Calculated values of Fermi velocity and mean nearest-neighbour distance for crystals of space group P4/mmm that contain bismuth

For 9 crystals of space group P4/mmm that contain bismuth, the Fermi velocity and mean nearest-neighbour distance were calculated with PBEsol using VASP, and the results are given in the table. The column of mean atomic masses is given by the formula of each crystal rather than by the calculations.

```
crystal,mean atomic mass (u),mean Fermi velocity (×10⁵ m/s),mean nearest-neighbour distance (Å)
GaBiN2,76.68,7.66,2.369
AuBi3,205.98,10.82,2.861
NaBiTe2,121.79,3.50,3.091
GaAuBi2,171.16,9.74,3.138
BiSb,165.37,14.09,3.140
AgBi,158.43,11.63,3.155
HgPbBi2,206.44,9.73,3.305
Tl2BiSb,184.88,6.47,3.350
PbBi,208.09,11.46,3.458
```

- The largest mean nearest-neighbour distance in the table is found for PbBi (3.458 Å), and the smallest mean nearest-neighbour distance for GaBiN2 (2.369 Å).
- Crystals with a higher mean atomic mass tend to have a larger mean nearest-neighbour distance as well.
- Counter to the trend, AuBi3 shows a mean nearest-neighbour distance of 2.861 Å, which is smaller than the 3.155 Å found for AgBi, even though AuBi3 has the higher mean atomic mass (205.98 u against 158.43 u).